**Computed density of states near the Fermi level and work function, films that contain scandium**

This table gives calculated density of states near the Fermi level and work function of 14 films that contain scandium. The calculations were done with HSE06 in the unnamed code. The calculations start from structures that had already been relaxed with r2SCAN.

```
crystal,crystal structure,film,DOS within 0.2 eV of the Fermi level (states/eV per atom),work function (eV)
ScInCu(11-20),P6_3/mmc,9.0 Å,0.59,4.288
Sc2BiP(11-20),P6_3/mmc,9.4 Å,0.33,4.138
Sc6In2O(111),Fm-3m,20.5 Å,0.86,3.907
Mg2Sc6O(111),Fm-3m,20.8 Å,0.65,3.898
Sc4GaPt3(11-20),R-3m,9.3 Å,0.52,3.672
Sc2AlSi2(100),P4/mbm,19.6 Å,0.34,3.596
YScSb(100),P4/nmm,10.7 Å,0.77,3.559
Sc6As2S(110),C2/m,7.0 Å,0.78,3.459
Sc5NiAg4(110),P4/mmm,4.6 Å,0.76,3.385
ScTe(11-20),NiAs type,18.2 Å,0.50,3.300
Sc3AuRu2(101),P4/mmm,12.3 Å,0.39,3.272
MgSc2N(10-10),P6_3/mmc,13.9 Å,0.62,3.164
Sc3S2(11-20),R-3m,7.1 Å,0.57,3.015
Sc2Sb(101),P4/nmm,11.0 Å,0.75,2.736
```

Density of states near the Fermi level and work function do not appear to be linked in any clear way here. ScInCu(11-20) and Sc2Sb(101) mark the two ends of the range in work function, with 4.288 eV and 2.736 eV.